### Minimum direct gaps of crystals that contain lead

For 11 crystals that contain lead we calculated the minimum direct gaps with WC, using SIESTA 5.4.2, and the results are collected in the table below. Each structure was first relaxed with r2SCAN, and these calculations started from the result. The mean atomic mass is not a result of the calculations but follows directly from the formula.

```
crystal	mean atomic mass (u)	minimum direct gap (eV)
TlPbI3 (Pnma)	158	2.319
Cd2Pb3Se5 (C2/m)	124	1.156
TlPbCl3 (Pnma)	104	3.094
ZrHfPb2O6 (Fm-3m)	78	2.298
LaNbPb2O6 (Pmm2)	74	1.984
Sn9Pb3O16 (C222)	69	0.257
CaZrHfPbO6 (F-43m)	61	3.067
CaSn2PbO6 (I-42m)	58	1.933
CaZr2PbO6 (I-42m)	53	3.252
CaZr2PbO6 (P4/mmm)	53	2.846
SiSn2PbO8 (P2)	50	0.720
```

Sorting the crystals by mean atomic mass gives no clear ordering of the minimum direct gap. The mean minimum direct gap is 0.970 eV among the 3 crystals that contain tin and 2.502 eV among those that do not. Of all the crystals listed, CaZr2PbO6 (I-42m) has the largest minimum direct gap (3.252 eV) and Sn9Pb3O16 the smallest (0.257 eV).